Films that contain tantalum: calculated surface energy and work function

In the table that follows, each of 14 films that contain tantalum is listed with its surface energy and work function, as calculated in Quantum ESPRESSO 7.5 with PBEsol.

```
crystal         crystal structure    film  surface energy (J/m²)  work function (eV)
Ta2W(100)                    Fmmm   6.4 Å                   3.59                4.04
TaMoC2(11-20)               P-6m2   4.4 Å                   3.38                4.28
TiTaCN(11-20)                 R3m   9.2 Å                   3.20                3.69
TaNbRu2(110)               P4/mmm   8.6 Å                   2.65                4.74
TiTaMo2(010)                 Imm2   8.9 Å                   2.73                4.61
TaVH(010)                      Cm   6.4 Å                   2.95                3.80
ZrTaC2(10-10)                R-3m   3.7 Å                   3.13                3.24
TaWO4(100)                   Cmmm  10.5 Å                   1.58                4.30
Ta4WC5(010)                  Immm   8.8 Å                   1.80                3.70
ZrTa2C3(10-10)              P-3m1  11.0 Å                   3.95                4.46
LiTaO2(11-20)            P6_3/mmc   5.8 Å                   2.39                3.13
Ta3CN2(010)                  Amm2  18.3 Å                   3.48                4.48
TaMo4(0001)                  R-3m   4.6 Å                   3.16                3.89
Ta2Co9Mo(0001)               R-3m  18.4 Å                   3.16                5.05
```

If we compare the surface energy with the work function, no clear pattern emerges from these crystals. The work function is largest for Ta2Co9Mo(0001), at 5.05 eV, and smallest for LiTaO2(11-20), at 3.13 eV.